This entry collects the shear modulus, elastic constant C11, density and bulk modulus of 15 crystals that contain niobium. All values come from r2SCAN calculations run in the unnamed plane-wave code.

| crystal | structure | shear modulus (GPa) | C11 (GPa) | density (g/cm³) | bulk modulus (GPa) |
|---|---|---|---|---|---|
| ZrNbB4 | P6/mmm | 231 | 592.75 | 6.471 | 268.26 |
| NbN | WC type | 226 | 598.79 | 8.173 | 331.63 |
| HfTaNb2C4 | I-4m2 | 222 | 668.87 | 10.726 | 302.26 |
| HfNb2VN4 | P-6m2 | 187 | 580.77 | 9.429 | 311.06 |
| HfNbV2N4 | P-6m2 | 186 | 573.63 | 9.059 | 310.18 |
| NbWSi3Ge | P4mm | 165 | 331.20 | 8.350 | 195.53 |
| Zr2TiNbN4 | P-6m2 | 148 | 516.12 | 7.130 | 278.95 |
| NbMnAlCo | F-43m | 132 | 392.14 | 7.527 | 216.78 |
| NbP | WC type | 119 | 276.83 | 6.421 | 191.82 |
| Nb3Ir | Pm-3n | 110 | 443.58 | 11.447 | 233.34 |
| TiNb2SiC4 | P3m1 | 61 | 297.37 | 4.973 | 193.18 |
| Nb3S4 | P6_3/m | 55 | 140.26 | 4.946 | 93.19 |
| NaNbO3 | R-3 | 44 | 214.16 | 4.251 | 87.10 |
| Rb2KTa2NbO9 | P3m1 | 33 | 249.15 | 6.790 | 128.79 |
| NbPbS2 | P6_3/mmc | 28 | 157.93 | 6.831 | 77.12 |

Of the crystals in the table, Nb3Ir has the highest density, at 11.447 g/cm³, and NaNbO3 has the lowest, at 4.251 g/cm³. On the whole, the density follows the bulk modulus. Where the bulk modulus is higher, the density is usually higher too. Among the crystals that break the pattern are NbN and Nb3Ir, where a higher bulk modulus for NbN (331.63 GPa against 233.34 GPa) goes with a lower density (8.173 g/cm³ against 11.447 g/cm³). Averaged over the 3 crystals that contain hafnium, the density is 9.738 g/cm³, against 6.942 g/cm³ for the rest. A near match in bulk modulus (195.53 GPa for NbWSi3Ge, 193.18 GPa for TiNb2SiC4) does not carry over to the density, which is 8.350 g/cm³ for NbWSi3Ge and 4.973 g/cm³ for TiNb2SiC4.